Formation energy and volume per atom of crystals that contain hafnium

For 7 crystals that contain hafnium, the table gives the formation energy and volume per atom. These are calculated values, obtained with PBEsol in Quantum ESPRESSO. The mean atomic mass is fixed by the composition, so it is given here without any calculation.

\begin{tabular}{lrrr}
\hline
crystal & mean atomic mass (u) & formation energy (eV/atom) & volume per atom (Å³) \\
\hline
HfWO4 (P2\_1/c) & 71.1 & -2.6042 & 11.805 \\
HfWSn2O8 (Pmmm) & 60.6 & -2.1452 & 12.289 \\
Hf2CN (P-6m2) & 95.7 & -1.3575 & 11.853 \\
HfMoO5 (Cm) & 50.6 & -2.5525 & 14.037 \\
Hf2ZnPd (P4/mmm) & 132.2 & -0.4246 & 17.447 \\
HfPdSi (Pnma) & 104.3 & -1.0303 & 15.860 \\
HfZnN2 (P3m1) & 68.0 & -1.1202 & 11.915 \\
\hline
\end{tabular}

Of all the crystals in the table, Hf2ZnPd has the largest volume per atom, 17.447 Å³, and HfWO4 the smallest, 11.805 Å³. In most of the table, the formation energy grows with the volume per atom, so that a larger volume per atom tends to come with a higher formation energy. One exception: HfMoO5 has a larger volume per atom than Hf2CN (14.037 Å³ against 11.853 Å³), while its formation energy is lower (-2.5525 eV/atom against -1.3575 eV/atom).